Table of density, maximum zone-centre phonon frequency without LO shift and formation energy: crystals of space group P4mm

For 6 crystals of space group P4mm I calculated the density, maximum zone-centre phonon frequency without LO shift and formation energy with MACE-MPA-0+D3(BJ), using MACE. The results are in the table.

| crystal | density (g/cm³) | max. phonon at Γ, no LO shift (cm⁻¹) | formation energy (eV/atom) |
|---|---|---|---|
| YScAl2N4 | 4.6 | 788 | -1.477 |
| BaCaTi2O6 | 4.9 | 762 | -3.311 |
| CdSn3O4 | 6.2 | 483 | -1.317 |
| Cu2ICl | 5.6 | 192 | -0.358 |
| Au2ICl | 9.2 | 165 | -0.081 |
| Ag2ICl | 6.3 | 163 | -0.457 |

On the whole, the maximum zone-centre phonon frequency without LO shift is lower where the density is higher. I note CdSn3O4 against Cu2ICl as an exception: the density is 6.2 g/cm³ vs. 5.6 g/cm³, so the density of CdSn3O4 is higher, while its maximum zone-centre phonon frequency without LO shift, 483 cm⁻¹, is higher than the 192 cm⁻¹ I get for Cu2ICl. The density is almost equal for CdSn3O4 and Ag2ICl, 6.2 g/cm³ against 6.3 g/cm³, yet the maximum zone-centre phonon frequency without LO shift differs clearly, 483 cm⁻¹ against 163 cm⁻¹. Au2ICl has the highest density in the table, 9.2 g/cm³, and YScAl2N4 has the lowest density, 4.6 g/cm³. The 3 crystals that contain chlorine have a mean density of 7.0 g/cm³, the others one of 5.2 g/cm³.